## Films with (110) faces: ionisation energy, electron affinity and minimum direct gap

Computed with PW91 (GPAW): ionisation energy, electron affinity and minimum direct gap for 12 films with (110) faces. All structures had been relaxed with PBEsol before these runs.

| crystal | crystal structure | film | ionisation energy (eV) | electron affinity (eV) | minimum direct gap (eV) |
|---|---|---|---|---|---|
| K3Sb(110) | Fm-3m | 11.9 Å | 2.7 | 2.254 | 0.43 |
| Pb2SeS(110) | P4/mmm | 9.0 Å | 4.3 | 3.716 | 0.61 |
| In2AsP(110) | – | 8 Å, As at the surface | 4.9 | 3.829 | 1.11 |
| InAlSb2(110) | I-42d | 9.0 Å | 4.8 | 3.972 | 1.22 |
| InP(110) | – | 8 Å, P at the surface | 5.3 | 3.966 | 1.29 |
| BaTe(110) | – | 10 Å, Ba at the surface | 4.1 | 2.534 | 1.76 |
| CdS(110) | zinc blende | 6.2 Å | 5.9 | 4.139 | 1.76 |
| BaSrO2(110) | P4/mmm | 10.7 Å | 3.1 | 1.160 | 1.90 |
| BiVO4(110) | I4_1/amd | 10.3 Å | 7.6 | 5.242 | 2.42 |
| HfTiO4(110) | I4_1md | 9.4 Å | 7.7 | 4.805 | 2.87 |
| BN(110) | zinc blende | 7.7 Å | 6.6 | 4.155 | 3.10 |
| TaGaO4(110) | I4_1/amd | 9.1 Å | 7.6 | 4.214 | 3.44 |

The largest minimum direct gap belongs to TaGaO4(110) (3.44 eV) and the smallest to K3Sb(110) (0.43 eV). Where the ionisation energy is higher, the minimum direct gap is mostly larger as well. An exception: In2AsP(110) has a higher ionisation energy than BaSrO2(110) (4.9 eV, 3.1 eV), and still its minimum direct gap is smaller (1.11 eV, 1.90 eV).